## Calculated minimum direct gaps of crystals of space group Pm-3m

Here we consider 8 crystals of space group Pm-3m and report their minimum direct gaps, which were calculated at the HSE06@PBE level with GPAW 26.7.0. Before these calculations, the crystal structures had been relaxed with PBEsol. The mean atomic mass simply reflects the formula of each crystal and is not a calculated result.

| crystal | mean atomic mass (u) | minimum direct gap (eV) |
|---|---|---|
| Na3AgO | 38.6 | 1.4 |
| Mg3TeC | 42.5 | 1.5 |
| Ca3PN | 33.0 | 1.9 |
| Ba3SrTe4 | 126.3 | 2.2 |
| Ca3PCl3 | 36.8 | 2.9 |
| GaAl3N4 | 25.8 | 3.2 |
| Mg3PH3 | 15.3 | 3.5 |
| Mg3NF3 | 20.6 | 5.2 |

Of all entries, Mg3NF3 shows the largest minimum direct gap and Na3AgO the smallest. Crystals with a larger minimum direct gap tend to have a lower mean atomic mass. Among the departures from this tendency is Ba3SrTe4. Its minimum direct gap of 2.2 eV exceeds the 1.4 eV of Na3AgO, whereas its mean atomic mass (126.3 u) is higher than the 38.6 u found for Na3AgO. For the 3 entries that contain nitrogen, the mean minimum direct gap comes to 3.4 eV. The other entries average 2.3 eV.